The table lists the effective hole mass, effective electron mass and formation energy of 14 crystals that contain mercury, as calculated with PBEsol in SIESTA 5.4.2.

<table>
<tr><th>crystal</th><th>hole mass (mₑ)</th><th>electron mass (mₑ)</th><th>formation energy (eV/atom)</th></tr>
<tr><td>Li4HgP2 (R-3m)</td><td>0.591</td><td>0.416</td><td>-0.515</td></tr>
<tr><td>ZnHgSiS4 (I-4)</td><td>0.715</td><td>0.248</td><td>-0.573</td></tr>
<tr><td>Mg4HgS5 (R3m)</td><td>0.474</td><td>0.214</td><td>-1.187</td></tr>
<tr><td>ZnHgSiSe2S2 (P-4)</td><td>0.588</td><td>0.182</td><td>-0.481</td></tr>
<tr><td>GaInHgS4 (Aem2)</td><td>0.711</td><td>0.155</td><td>-0.551</td></tr>
<tr><td>Mg5HgTe3Se2S (Cm)</td><td>0.394</td><td>0.151</td><td>-0.902</td></tr>
<tr><td>Mg5ZnHg2Se4S4 (Imm2)</td><td>0.435</td><td>0.144</td><td>-0.986</td></tr>
<tr><td>Mg2HgTe2Se (Imm2)</td><td>0.281</td><td>0.119</td><td>-0.669</td></tr>
<tr><td>MgZn2HgSe2S2 (Ima2)</td><td>0.292</td><td>0.112</td><td>-0.735</td></tr>
<tr><td>Mg2ZnHgSe4 (Cm)</td><td>0.378</td><td>0.109</td><td>-0.821</td></tr>
<tr><td>Cd5HgSeS5 (P3m1)</td><td>0.281</td><td>0.087</td><td>-0.620</td></tr>
<tr><td>ZnCdHg2S4 (P3m1)</td><td>0.193</td><td>0.071</td><td>-0.588</td></tr>
<tr><td>LiGaHg2Te4 (I-4)</td><td>0.169</td><td>0.069</td><td>-0.397</td></tr>
<tr><td>Zn2CdHgTe4 (Cm)</td><td>0.111</td><td>0.044</td><td>-0.248</td></tr>
</table>

Zn2CdHgTe4 shows the highest formation energy of the table and Mg4HgS5 the lowest. No clear relation between the effective electron mass and the formation energy is seen in this table. The mean formation energy is -0.883 eV/atom for the 6 crystals that contain magnesium and -0.497 eV/atom for all others.